For a first look at crystals of space group Imm2, the table shows the shear modulus and volume per atom of 9 of them, as calculated with PET-OMat-S in UPET.

```
crystal,shear modulus (GPa),volume per atom (Å³)
CoNiCu,75,11.1
VNiPt,95,13.1
Ta2AsP,105,16.7
In5AsP3N,32,24.6
Ga5SbAs4,36,25.0
MgZn3CdSe5,22,25.5
SiGe2Sn3,31,29.1
MnZn2Te3,16,30.2
Cd3TeSeS,15,30.6
```

As a general tendency, the volume per atom is smaller where the shear modulus is higher. Ta2AsP and CoNiCu go against this. With 105 GPa, Ta2AsP has the higher shear modulus (for CoNiCu it is 75 GPa), but the volume per atom of Ta2AsP, 16.7 Å³, is larger than that of CoNiCu, 11.1 Å³. Of all the crystals in the table, Ta2AsP has the highest shear modulus, 105 GPa, and Cd3TeSeS has the lowest, 15 GPa.